Calculations with EAM in LAMMPS 22 Jul 2025 gave the maximum zone-centre phonon frequency without LO shift, elastic constant C44 and elastic constant C13 shown here. The table contains 17 crystals of two elements.

| crystal | max. phonon at Γ, no LO shift (cm⁻¹) | C44 (GPa) | C13 (GPa) |
|---|---|---|---|
| CoCu2 (I4/mmm) | 250.40 | 84.5 | 106.27 |
| TiAg3 (P6_3/mmc) | 217.95 | 25.8 | 72.68 |
| Ni3Pd (P-3m1) | 302.18 | 42.5 | 78.19 |
| Fe4Ni (R-3m) | 283.30 | 58.4 | 87.26 |
| Fe3Pd2 (R-3m) | 249.14 | 43.6 | 97.59 |
| Ag2Au7 (P-31m) | 149.88 | 26.5 | 121.60 |
| TaPd3 (I4/mmm) | 188.42 | 53.7 | 171.73 |
| TaW3 (P4_2/mmc) | 262.61 | 88.5 | 137.64 |
| Fe3Pd2 (I4/mmm) | 269.90 | 102.3 | 164.94 |
| NiPd (P4/mmm) | 253.87 | 79.2 | 140.88 |
| Al5Ag2 (R-3m) | 295.62 | 26.0 | 64.75 |
| Ta4W5 (P-3m1) | 186.67 | 101.9 | 165.01 |
| Co2Ag3 (R-3m) | 230.36 | 43.1 | 95.46 |
| TaMo2 (P4/mmm) | 219.39 | 103.8 | 172.24 |
| Ta3Mo (P4/mmm) | 199.71 | 93.4 | 167.24 |
| Ta3Cu2 (P-3m1) | 234.61 | 3.8 | 88.36 |
| AgW3 (R-3m) | 227.58 | 99.8 | 172.34 |

Among these crystals, the elastic constant C13 is highest for AgW3 (172.34 GPa). It is lowest for Al5Ag2 (64.75 GPa). In most cases, the crystal with the higher elastic constant C13 also has the higher elastic constant C44. Some pairs break this pattern. Ag2Au7 and Fe4Ni form an exception. The elastic constant C13 of Ag2Au7 is 121.60 GPa, against 87.26 GPa for Fe4Ni. The elastic constant C44 of Ag2Au7 is 26.5 GPa, which is lower than the 58.4 GPa of Fe4Ni. The comparison of TaPd3 with TaW3 gives another counterexample. For elastic constant C13, the values are 171.73 GPa for TaPd3 and 137.64 GPa for TaW3, so the elastic constant C13 of TaPd3 is higher. For elastic constant C44, the values are 53.7 GPa for TaPd3 and 88.5 GPa for TaW3, so the elastic constant C44 of TaPd3 is lower. TaPd3 and AgW3 agree closely in elastic constant C13, with 171.73 GPa and 172.34 GPa. They differ clearly in elastic constant C44, with 53.7 GPa and 99.8 GPa. For the 3 crystals that contain tungsten, the elastic constant C13 averages 158.33 GPa. For all others it averages 116.37 GPa.